Elastic constant C33, c-axis Drude plasma energy and c-axis phonon-limited resistivity at 300 K of crystals that contain vanadium

Table lists 15 crystals that contain vanadium with elastic constant C33, c-axis Drude plasma energy and c-axis phonon-limited resistivity at 300 K, calculated with PBEsol in the unnamed plane-wave code.

```
crystal  structure  C33 (GPa)  c-axis Drude plasma energy (eV)  c-axis phonon-limited resistivity at 300 K (μΩ cm)
VW2N3          R32     855.06                              6.8                                                12.1
VWN2         P-6m2     854.97                              5.7                                                11.1
Nb2VCN2      P-6m2     833.18                              1.7                                                72.7
HfTaVN3        P-6     635.99                              3.6                                                36.2
ZrTaVN3        P-6     606.86                              3.6                                                37.0
HfV2C3       P-3m1     555.93                              3.7                                                56.3
NbVCO         P3m1     550.08                              2.7                                                60.2
NbVN2         P3m1     498.00                              3.2                                                77.1
HfVB2       P4/mmm     473.27                              6.0                                                 9.4
Ta2V2CN       P3m1     467.80                              4.4                                                20.2
HfVMoC2        R3m     454.69                              3.7                                                23.5
TaVMoP3        P-6     440.99                              3.8                                                16.6
Ta2VMo3     P4/mmm     411.69                              7.3                                                 6.0
TaVC2          R3m     334.50                              3.8                                                40.3
V2Pd        P4/nmm     251.34                              3.0                                                52.4
```

Of all entries, VW2N3 has the highest elastic constant C33 and V2Pd the lowest (855.06 GPa and 251.34 GPa). The table gives no clear link between elastic constant C33 and c-axis Drude plasma energy. The 7 crystals that contain nitrogen average 678.84 GPa in elastic constant C33. The others average 434.06 GPa. The results do not establish that all these crystals can be prepared. Several may exist only on paper.